Volume per atom and density of crystals that contain sulfur

Below are volume per atom and density for 8 crystals that contain sulfur. The values were computed with PBE, using VASP 6.6.1. Mean atomic mass is fixed by the formula and is not a calculated quantity. PBE usually overestimates volumes slightly. Densities are therefore slightly underestimated.

```
crystal  structure  volume per atom (Å³)  mean atomic mass (u)  density (g/cm³)
MgBe3S       Pm-3m                 14.83                    17              1.9
Ga2SiS        Pmmm                 31.71                    50              2.6
KScS2       P4/mmm                 22.59                    37              2.7
CdS         P4/nmm                 36.83                    72              3.3
AsS5        P6/mmm                 19.44                    39              3.3
ZnS7         Pm-3m                 16.87                    36              3.6
Ga2S          Pnnm                 22.54                    57              4.2
CdS       P6_3/mmc                 24.92                    72              4.8
```

Crystals with a higher mean atomic mass mostly have a larger volume per atom as well. The tendency does not hold for AsS5 and KScS2. Although the mean atomic mass of AsS5 (39 u) is higher than that of KScS2 (37 u), its volume per atom (19.44 Å³) is smaller than that of KScS2 (22.59 Å³). The largest volume per atom belongs to CdS (P4/nmm), at 36.83 Å³. The smallest belongs to MgBe3S, at 14.83 Å³.